Point defects in crystals that contain germanium: distance to the site's neighbours and density of states near the Fermi level

For 10 point defects in crystals that contain germanium, I give the distance to the site's neighbours and density of states near the Fermi level below. These are calculated values, obtained with GFN1-xTB as implemented in tblite.

| crystal | crystal structure | defect | mean distance to neighbours (Å) | DOS within 0.4 eV of the Fermi level (states/eV per atom) |
|---|---|---|---|---|
| Ge | diamond | B-doped, cell of 32 atoms | 2.23 | 0.12 |
| Ge7C | P-43m | O-doped, cell of 32 atoms | 2.63 | 0.19 |
| Si4Ge3Sn | P3m1 | P-doped, cell of 32 atoms | 2.47 | 0.18 |
| Si7Ge | R-3m | 25% As, +0.8% biaxial strain in the (0001) plane | 2.65 | 0.70 |
| Ge3C | P3m1 | B-doped, cell of 36 atoms | 2.22 | 0.12 |
| Si2Ge5Sn | P3m1 | Bi-doped, cell of 32 atoms | 2.66 | 0.14 |
| Ge15Sn | Cm | B-doped, cell of 32 atoms | 2.23 | 0.11 |
| Si5Ge4C | I-4m2 | 10% Ga | 2.50 | 0.19 |
| Ge9Sn | R3m | Ga-doped, cell of 30 atoms | 2.56 | 0.13 |
| SiGe5C2 | P-42m | Al-doped, cell of 32 atoms | 2.41 | 0.18 |

- Crystals with a higher density of states near the Fermi level mostly have a larger distance to the site's neighbours as well, though not in every case.
- Si5Ge4C with 10% Ga and Bi-doped Si2Ge5Sn do not fit the tendency. With 0.19 states/eV per atom against 0.14 states/eV per atom, Si5Ge4C with 10% Ga has the higher density of states near the Fermi level, while its distance to the site's neighbours of 2.50 Å is smaller than the 2.66 Å of Bi-doped Si2Ge5Sn.
- The crystals that contain silicon, 5 in number, average 2.54 Å in distance to the site's neighbours, while the rest average 2.37 Å.
- Of all entries, Bi-doped Si2Ge5Sn shows the largest distance to the site's neighbours, 2.66 Å. At the other end is B-doped Ge3C, with 2.22 Å.